### Computed band gaps for a set of crystals that contain barium

The table below lists the band gaps of 13 crystals that contain barium, as calculated with LAK in VASP. These calculations start from structures relaxed with a different method, PBE. Unlike the other columns, the mean atomic mass is obtained directly from the composition.

```
crystal     structure  mean atomic mass (u)  band gap (eV)
BaHf3O6           R3m                    77          0.000
Ba2ZrTaO6      P4/mmm                    64          0.000
BaCaTiNbO6       P4mm                    41          0.000
BaNi2SiGe        I4mm                    71          0.000
BaIn2SbP       P6_3mc                   104          0.460
BaTi2PbO6      P4/mmm                    54          2.365
BaSrTi2O6        P4mm                    42          2.385
Ba2Hf2N3F3      P-4m2                    73          2.775
Ba2TiSnO6        P4mm                    54          2.959
BaSrHfTiO6      F-43m                    55          2.997
Ba2CaHf3O9     P4/mmm                    66          4.336
BaSrHf2O6      P4/mmm                    68          4.389
BaIF           P4/nmm                    94          4.550
```

When the mean atomic mass is compared with the band gap across the table, no systematic trend emerges.